## Results for crystals of space group Cm that contain nickel: volume per atom and degree of spin polarisation near the Fermi level

Collected below are the volume per atom and degree of spin polarisation near the Fermi level of 12 crystals of space group Cm that contain nickel, obtained from PBE calculations carried out with VASP. As for the mean atomic mass, it follows from the formula alone and is not a product of the calculations.

```
crystal    volume per atom (Å³)  mean atomic mass (u)  degree of spin polarisation (%)
Fe3NiB4                     8.0                    34                             20.7
FeNi                       11.3                    57                             58.0
Fe3NiC4                     8.2                    34                             23.8
Co4NiRh                    11.5                    66                             53.4
FeCo2NiB2                   8.8                    42                             49.1
Co5NiPd                    11.6                    66                             73.8
AlCoNi                     11.6                    48                             34.7
Co3NiCu2                   11.3                    60                             67.4
Fe2CoNi                    11.3                    57                             62.6
Zn2CdNiO4                  13.3                    46                             95.2
CoNiPd2                    13.3                    83                             77.2
Fe3NiP4                    11.3                    44                             41.4
```

At the upper end of the degree of spin polarisation near the Fermi level values stands Zn2CdNiO4 with 95.2 %. The lower end is held by Fe3NiB4, with 20.7 %. Where the degree of spin polarisation near the Fermi level is higher, the volume per atom is usually larger too. Counter to this trend, the degree of spin polarisation near the Fermi level of FeNi (58.0 %) is higher than that of AlCoNi (34.7 %), and yet the volume per atom of FeNi (11.3 Å³) is smaller than that of AlCoNi (11.6 Å³). A mean degree of spin polarisation near the Fermi level of 42.6 % holds for the 6 crystals that contain iron, and one of 67.0 % for all other entries.